The maximum shift of a host atom, density of states near the Fermi level and defect formation energy of 7 point defects in crystals that contain titanium were calculated with r2SCAN in the unnamed plane-wave code, and the results are collected in the following table.

```
crystal,crystal structure,defect,max. shift of a host atom (Å),DOS within 0.4 eV of the Fermi level (states/eV per atom),defect formation energy (eV)
Ti3Al2Mo,P-3m1,"Mo-on-Al antisite, cell of 54 atoms",0.24,0.525,0.48
Ti3MoN2,Imm2,"Ti interstitial, −3% biaxial strain in the (001) plane, cell of 31 atoms",1.20,0.508,2.86
TiTaSi4,Amm2,"H interstitial, cell of 31 atoms",0.16,0.391,1.45
Ti3TaSi8,Cm,"C interstitial, cell of 25 atoms",0.27,0.341,2.47
Ti6SiGe2,P-62m,"Si vacancy, cell of 53 atoms",0.33,0.686,3.02
Ti2N,I4_1/amd,"Ti interstitial, cell of 31 atoms",0.95,0.526,6.51
Hf2Ti4C3N3,Cm,"Ti-on-Hf antisite (next to 4 C and 2 N), cell of 24 atoms",0.05,0.303,0.01
```

There is a general tendency for the defect formation energy to be higher in crystals whose density of states near the Fermi level is higher, even if not every pair follows it. One exception is the Mo-on-Al antisite in Ti3Al2Mo compared with the C interstitial in Ti3TaSi8. Its density of states near the Fermi level of 0.525 states/eV per atom exceeds the 0.341 states/eV per atom of the C interstitial in Ti3TaSi8, while its defect formation energy of 0.48 eV is lower than the 2.47 eV of the C interstitial in Ti3TaSi8. Compare the Mo-on-Al antisite in Ti3Al2Mo and the Ti interstitial in Ti2N. Their density of states near the Fermi level is almost equal (0.525 states/eV per atom and 0.526 states/eV per atom), while the defect formation energy is 0.48 eV for the first and 6.51 eV for the second. The density of states near the Fermi level ranges from 0.303 states/eV per atom for the Ti-on-Hf antisite in Hf2Ti4C3N3 up to 0.686 states/eV per atom for the Si vacancy in Ti6SiGe2.

All defects considered here are neutral, and their energies are given for atoms exchanged with the pure elements.